For 12 crystals that contain tantalum, the density of states near the Fermi level and mean nearest-neighbour distance below were calculated with LAK in VASP 6.6.1.

```
crystal,structure,DOS within 0.2 eV of the Fermi level (states/eV per atom),mean nearest-neighbour distance (Å)
TiTa2Mo3,P4/mmm,1.210,2.81
Ta5NbSb2,P-4m2,0.334,2.75
TaIr2,P6_422,0.911,2.70
TaRu2,P6_422,1.229,2.68
TaGe,P2_13,0.276,2.61
TiTaSi2,Cmmm,0.474,2.59
TaNb2P3,I4/mmm,0.787,2.50
Ta5Al2C3,R-3m,0.179,2.33
HfTa4C5,C2/m,0.252,2.24
TaNbCN,P4/mmm,0.393,2.24
Ba2TaSnO6,P4/mmm,0.096,2.23
Ba2TaRuO6,P4/mmm,0.207,2.17
```

Where the mean nearest-neighbour distance is larger, the density of states near the Fermi level tends to be higher as well. An exception: Ta5NbSb2 has a larger mean nearest-neighbour distance than TaNb2P3 (2.75 Å against 2.50 Å), and still its density of states near the Fermi level of 0.334 states/eV per atom is lower than that of TaNb2P3, 0.787 states/eV per atom. Another exception follows from TaGe and TaNbCN. Although TaGe has a larger mean nearest-neighbour distance (2.61 Å, against 2.24 Å for TaNbCN), its density of states near the Fermi level is lower: 0.276 states/eV per atom against 0.393 states/eV per atom. TaRu2 has the highest density of states near the Fermi level in the table, 1.229 states/eV per atom. Ba2TaSnO6 has the lowest density of states near the Fermi level, 0.096 states/eV per atom.